The values in the table come from SevenNet-0 calculations in SevenNet 0.13.0 and give the density and maximum zone-centre phonon frequency without LO shift of 9 crystals of space group P4/mmm.

| crystal | density (g/cm³) | max. phonon at Γ, no LO shift (cm⁻¹) |
|---|---|---|
| Zr2Hf2O | 10.069 | 278.67 |
| CrInCN | 6.818 | 555.88 |
| LaPb2BiO6 | 8.073 | 618.89 |
| Ba2ZrRuO6 | 6.454 | 620.76 |
| LiAlPb2O6 | 6.321 | 643.19 |
| Sr2SnPbO6 | 6.689 | 684.20 |
| LiZr2GaO6 | 4.253 | 747.05 |
| La2YAlO6 | 5.944 | 817.73 |
| Ca3ZrHf2O9 | 5.623 | 827.22 |

The maximum zone-centre phonon frequency without LO shift ranges from 278.67 cm⁻¹ for Zr2Hf2O to 827.22 cm⁻¹ for Ca3ZrHf2O9. The density and the maximum zone-centre phonon frequency without LO shift largely run against each other: a higher density usually comes with a lower maximum zone-centre phonon frequency without LO shift. Compared with CrInCN, LaPb2BiO6 has a higher density, 8.073 g/cm³ against 6.818 g/cm³, but a maximum zone-centre phonon frequency without LO shift that is higher, 618.89 cm⁻¹ against 555.88 cm⁻¹.